Computed maximum atomic spin moment, formation energy and volume per atom for crystals that contain strontium

All entries in the table come from PBE+U calculations in VASP and give the maximum atomic spin moment, formation energy and volume per atom of 10 crystals that contain strontium. Whether each of these crystals can actually be made is not settled by such calculations, and some are known only in theory.

```
crystal       structure  max. spin moment of an atom (μB)  formation energy (eV/atom)  volume per atom (Å³)
SrNi2Bi2O8          R-3                               1.8                      −1.438                 14.44
Sr4V6O13          I-43m                               1.9                      −2.645                 18.98
SrLuNi4O7        Cmc2_1                               2.0                      −1.904                 13.14
Sr2Zn5Co2F18        P-1                               2.8                      −2.885                 13.05
KSrCrO3            Cmce                               2.8                      −2.295                 16.81
Sr3CrCuO6          C2/c                               2.9                      −2.497                 14.05
SrCoNiF7             C2                               3.2                      −2.838                 12.75
Sr3MnGaO6          C2/c                               3.9                      −2.701                 13.95
Sr3VFeO7           I4mm                               4.2                      −2.733                 13.22
SrEu3Br4F4         P4mm                               6.7                      −3.352                 22.60
```

The maximum atomic spin moment is usually smaller where the formation energy is higher. The trend does not hold for Sr3MnGaO6 and Sr2Zn5Co2F18, among others: Sr3MnGaO6 has the higher formation energy of the two (−2.701 eV/atom against −2.885 eV/atom) but a larger maximum atomic spin moment (3.9 μB against 2.8 μB). SrNi2Bi2O8 sits at the bottom of the maximum atomic spin moment range with 1.8 μB, and SrEu3Br4F4 at the top with 6.7 μB. Averaged over the 7 crystals that contain oxygen, the maximum atomic spin moment is 2.8 μB, against 4.2 μB for the rest.